We calculated the outward shift of the neighbours and maximum gap near the Fermi level of 12 point defects in crystals that contain oxygen with PBEsol, using Quantum ESPRESSO, and the results are given below.

| crystal | crystal structure | defect | mean outward shift of neighbours (Å) | max. gap near the Fermi level (eV) |
|---|---|---|---|---|
| Zr3HfO8 | I-42m | Zr vacancy (site 2 of 2), cell of 23 atoms | 0.220 | 3.758 |
| HfTiO4 | P2_1/m | Ti vacancy, cell of 23 atoms | 0.199 | 2.983 |
| Hf2SiGeO8 | I-4 | Hf vacancy (site 2 of 2), cell of 23 atoms | 0.196 | 3.793 |
| BaSnO3 | cubic perovskite | Ba vacancy, cell of 34 atoms | 0.123 | 0.755 |
| PbTiO3 | P4mm | O vacancy (next to 2 Ti), cell of 29 atoms | 0.123 | 0.944 |
| BeSO4 | I-4 | Be vacancy, cell of 29 atoms | 0.010 | 6.165 |
| YNbO4 | C2/c | O vacancy (4-fold site), cell of 23 atoms | 0.005 | 2.497 |
| V2MnO6 | C2/m | O vacancy (site 3 of 3), cell of 26 atoms | -0.024 | 0.501 |
| Ga2O3 | R-3c | O vacancy, cell of 39 atoms | -0.087 | 2.107 |
| ZrTiO4 | Pnc2 | Ti-on-Zr antisite, cell of 24 atoms | -0.092 | 2.865 |
| MgZnCd2O4 | P3m1 | O vacancy (next to 4 Cd), cell of 31 atoms | -0.265 | 1.216 |
| SiGeO4 | Pc | O vacancy (site 4 of 4), cell of 23 atoms | -0.290 | 4.504 |

The maximum gap near the Fermi level ranged from 0.501 eV for the O vacancy in V2MnO6 to 6.165 eV for the Be vacancy in BeSO4. We saw no clear link between the maximum gap near the Fermi level and the outward shift of the neighbours of these crystals.